## Table: mean nearest-neighbour distance, interlayer binding energy and layer spacing, sheets that contain sulfur

Calculated mean nearest-neighbour distance, interlayer binding energy and layer spacing for 9 sheets that contain sulfur (MACE-MPA-0+D3(BJ), MACE 0.3.16).

```
crystal                          form  mean nearest-neighbour distance (Å)  binding energy of the two layers (J/m²)  layer spacing (Å)
MoS2        parallel, S over a hollow                                2.411                                   0.5619             6.1329
ZrS2      parallel, S over a deeper S                                2.562                                   0.4284             5.7492
SnS2              parallel, S over Sn                                2.579                                   0.3867             5.7074
WSeS           turned 180°, S over Se                                2.452                                   0.3442             6.7916
WS2                parallel, S over S                                2.409                                   0.3356             6.6319
GaInSeS       turned 180°, Se over Ga                                2.524                                   0.3270             8.1570
InS      turned 180°, S over a hollow                                2.535                                   0.3000             8.2324
Ga2SeS         turned 180°, S over Ga                                2.410                                   0.2978             8.0789
SiSnCS           parallel, Sn over Sn                                1.999                                   0.2125             7.5506
```

- Range of interlayer binding energy: from 0.2125 J/m² for SiSnCS up to 0.5619 J/m² for MoS2.
- In crystals whose interlayer binding energy is higher, the layer spacing is mostly smaller.
- Compare MoS2 with SnS2: MoS2 has the higher interlayer binding energy (0.5619 J/m² against 0.3867 J/m²) but the larger layer spacing (6.1329 Å against 5.7074 Å).
- The same happens with GaInSeS against SiSnCS. GaInSeS shows the higher interlayer binding energy, 0.3270 J/m² to 0.2125 J/m², while its layer spacing of 8.1570 Å is larger than the 7.5506 Å of SiSnCS.